## Median optical transition energy and onset of strong absorption of crystals of three elements

This memo covers 12 crystals of three elements. Their median optical transition energy and onset of strong absorption come from r2SCAN (shifted to the HSE06 gap) calculations run in VASP 6.6.1 and are given in the table that follows.

```
crystal,structure,median optical transition energy (eV),onset of absorption above 10 per μm (eV)
Al3GaC3,Pm,6.652,4.080
W3MoO12,I4mm,5.810,2.619
Si3Sn3N8,Pm,9.459,4.355
SrBi2O6,P-31m,8.693,3.489
TiSnCl6,Fm-3m,4.585,3.297
CdCN2,R-3m,8.485,5.230
CaWO4,I4_1/a,10.126,6.050
TiNiO3,R-3,8.214,4.326
CuAsN2,I-42d,6.152,2.847
PbTiO3,cubic perovskite,6.625,3.822
AlCuS2,Pmn2_1,7.062,3.318
ZnCN2,R-3m,8.521,5.410
```

The median optical transition energy spans a range from 4.585 eV for TiSnCl6 up to 10.126 eV for CaWO4. The table shows a positive tendency between onset of strong absorption and median optical transition energy. A higher onset of strong absorption mostly comes with a higher median optical transition energy.

When TiNiO3 and SrBi2O6 are compared, the tendency is reversed: TiNiO3 has the higher onset of strong absorption, 4.326 eV against 3.489 eV, yet its median optical transition energy is lower, 8.214 eV against 8.693 eV. PbTiO3 and AlCuS2 are a further exception. The onset of strong absorption is higher for PbTiO3 (3.822 eV) than for AlCuS2 (3.318 eV), but the median optical transition energy does not follow, since 6.625 eV for PbTiO3 is lower than 7.062 eV for AlCuS2. TiSnCl6 and AlCuS2 have nearly the same onset of strong absorption (3.297 eV and 3.318 eV), but clearly different median optical transition energy: 4.585 eV against 7.062 eV.